# Data set of point defects in crystals that contain indium: distance to the site's neighbours and change in volume per atom

This table lists the distance to the site's neighbours and change in volume per atom of 17 point defects in crystals that contain indium. All values were calculated with PET-OMat-S in UPET.

```
crystal      crystal structure                                           defect  mean distance to neighbours (Å)  change in volume (%)
AlGa2In3N6                  Cm                                          5.56% C                           2.0563                  0.65
GaInN2                    P3m1                       Mg-doped, cell of 36 atoms                           2.1282                  0.59
InAlN2                    P3m1                       Mg-doped, cell of 36 atoms                           2.1537                  1.20
Sc2InN3                  P-3m1                       Hf-doped, cell of 36 atoms                           2.2269                  0.31
ScAlIn2N4                P-42m                                         6.25% Cd                           2.2750                  0.21
AlInSbP                    R3m                                         14.3% Be                           2.3772                 -2.11
AlIn2PN2                  P3m1                       Ge-doped, cell of 36 atoms                           2.4655                  0.62
CuInS2                   I-42d                       Sc-doped, cell of 32 atoms                           2.4738                 -0.37
AlIn2P3                   P3m1                       Mg-doped, cell of 24 atoms                           2.5079                 -0.15
Ga2In4As4PN               C222                                          12.5% S                           2.5827                 -0.29
In3SbP2                   P3m1                        S-doped, cell of 24 atoms                           2.6932                 -2.03
AlIn2Sb2As                P3m1                                         12.5% Cd                           2.7357                 -0.39
In2NiAu                   C2/m                                         11.1% Pt                           2.8082                  1.03
GaIn4As5                  Imm2                                           20% Sn                           2.8672                  4.18
In3Ag5                   P-3m1                       Pt-doped, cell of 32 atoms                           2.9678                 -0.64
In3Sb2As                  Imm2                       Te-doped, cell of 30 atoms                           2.9750                  2.29
InSb                     I-4m2  12.5% Hg, −1% biaxial strain in the (001) plane                           3.0579                 -0.62
```

Sorting by change in volume per atom does not put the crystals in any recognisable order of distance to the site's neighbours. The distance to the site's neighbours ranges from 2.0563 Å for AlGa2In3N6 with 5.56% C to 3.0579 Å for InSb with 12.5% Hg.